# Point defects in crystals that contain tellurium and their change in volume per atom and distance to the site's neighbours

Each row of the table is one of 12 point defects in crystals that contain tellurium. The columns give the change in volume per atom and distance to the site's neighbours from PBE calculations. Quantum ESPRESSO 7.5 was used for all of them.

| crystal | crystal structure | defect | change in volume (%) | mean distance to neighbours (Å) |
|---|---|---|---|---|
| ZrTe | WC type | 12.5% Ti | -1.3 | 2.873 |
| SnPbTeS | R3m | As-doped, cell of 28 atoms | -1.7 | 3.007 |
| BaCd2TeC | P3m1 | I-doped, cell of 30 atoms | 1.9 | 3.467 |
| CdHgTeS | Pmm2 | 25% Au, +2% biaxial strain in the (001) plane | -1.7 | 2.647 |
| Cd3TeSeS | Cm | Sb-doped, cell of 24 atoms | -0.4 | 2.791 |
| HgCdTe2 | R3m | Cl-doped, cell of 28 atoms | 1.0 | 3.122 |
| TlCu2Te2 | I4/mmm | Li-doped, cell of 25 atoms | 0.9 | 2.804 |
| ZnHg6Te6Se | R3m | 16.7% P | -5.1 | 2.581 |
| Zn3Cd2Te3Se2 | R3m | 16.7% P | -3.9 | 2.516 |
| Cd4TeSe3 | P3m1 | I-doped, +2.4% biaxial strain in the (0001) plane, cell of 32 atoms | 1.8 | 3.101 |
| MgTe | I4/mmm | 12.5% Sb, +1.5% biaxial strain in the (001) plane | 1.7 | 3.061 |
| SrTe | rock salt | Sb-doped, cell of 32 atoms | 0.0 | 3.349 |

A larger distance to the site's neighbours usually means a larger change in volume per atom in this table. The link is a tendency, not an exact one. Sb-doped SrTe and MgTe with 12.5% Sb do not fit the tendency. Sb-doped SrTe has a larger distance to the site's neighbours (3.349 Å, against 3.061 Å for MgTe with 12.5% Sb). Its change in volume per atom is smaller all the same (0.0 %, against 1.7 %). The 4 crystals that contain selenium have a mean change in volume per atom of -1.9 %. The others have a mean of 0.1 %.